Computed volume per atom, elastic constant C44 and elastic constant C11 across crystals that contain gallium

Calculations with MACE-MPA-0, carried out in MACE, give the volume per atom, elastic constant C44 and elastic constant C11 of the 9 crystals that contain gallium listed below.

| crystal | volume per atom (Å³) | C44 (GPa) | C11 (GPa) |
|---|---|---|---|
| GaIn2P3 (P3m1) | 24.838 | 28 | 114.42 |
| Al2Ga3SbAs4 (R3m) | 24.605 | 26 | 112.63 |
| AlGa3SbN3 (P3m1) | 15.396 | 11 | 180.61 |
| LiGa2Au (Heusler) | 16.505 | 26 | 55.59 |
| Ga3InO6 (R3) | 10.733 | 66 | 313.71 |
| GaRh5P (P4/mmm) | 14.230 | 76 | 303.77 |
| Mg3AlGaO6 (R3m) | 11.269 | 52 | 205.52 |
| Li3Ga (Fm-3m) | 16.254 | 27 | 29.60 |
| LiGaO2 (P4_12_12) | 11.721 | 47 | 122.62 |

At one end of the range lies Ga3InO6, with an elastic constant C11 of 313.71 GPa. At the other lies Li3Ga, with 29.60 GPa. Where the elastic constant C11 is higher, the volume per atom is mostly smaller. An exception to the tendency is found in GaIn2P3 and Li3Ga, where the elastic constant C11 is higher for GaIn2P3 (114.42 GPa versus 29.60 GPa) while the volume per atom of GaIn2P3 is larger (24.838 Å³ versus 16.254 Å³). The 3 crystals that contain lithium have a mean elastic constant C11 of 69.27 GPa, the others one of 205.11 GPa.